The table below lists the density of states near the Fermi level and lattice parameter a of 15 crystals of the CsCl type, all calculated with r2SCAN in VASP.

```
crystal  DOS within 0.2 eV of the Fermi level (states/eV per atom)  a (Å)
GaFe                                                           1.0  2.937
YTl                                                            0.6  3.777
MgPd                                                           0.4  3.155
NiSn                                                           0.5  3.165
ErCd                                                           1.8  3.714
TiSi                                                           1.4  3.102
ZrOs                                                           0.2  3.274
HfPd                                                           0.8  3.305
YAg                                                            0.6  3.625
NaS                                                            0.9  3.364
LuAu                                                           0.5  3.511
LiIn                                                           0.3  3.382
TiW                                                            1.6  3.169
NiO                                                            1.0  2.589
MnPt                                                           0.4  3.113
```

The density of states near the Fermi level and the lattice parameter a did not follow each other in any clear way here.